Crystals that contain germanium: minimum direct gaps

Calculations with r2SCAN in VASP gave the minimum direct gaps listed here. The table holds 9 crystals that contain germanium. The crystal structures were relaxed beforehand with PBEsol. Unlike the other columns, the mean atomic mass is not computed. The formula gives it.

```
crystal     structure  mean atomic mass (u)  minimum direct gap (eV)
Hf2SiGeO8         I-4                 48.81                    5.337
HfSiGe2O8        Pmmm                 39.99                    2.214
ZrZn2GeO6          R3                 39.06                    3.870
Hf2SiGeO8        P2/m                 48.81                    2.406
Si3Ge5Sn2          Cm                 68.48                    0.521
GeC2O6           C222                 21.41                    4.986
Hf3GeO8          Pmmm                 61.34                    1.605
SiGe2Sn         P-4m2                 73.01                    0.372
Ti2Pt2SiGe        R3m                 97.77                    1.452
```

The minimum direct gap ranges from 0.372 eV for SiGe2Sn to 5.337 eV for Hf2SiGeO8 (I-4). Compare mean atomic mass and minimum direct gap. In most cases, the crystal with the higher mean atomic mass has the smaller minimum direct gap. Compare Hf2SiGeO8 (I-4) with ZrZn2GeO6. Hf2SiGeO8 (I-4) has the higher mean atomic mass: 48.81 u against 39.06 u. Its minimum direct gap is larger, though: 5.337 eV against 3.870 eV. For the 6 crystals that contain oxygen, the mean minimum direct gap comes to 3.403 eV. For all other crystals, it comes to 0.782 eV.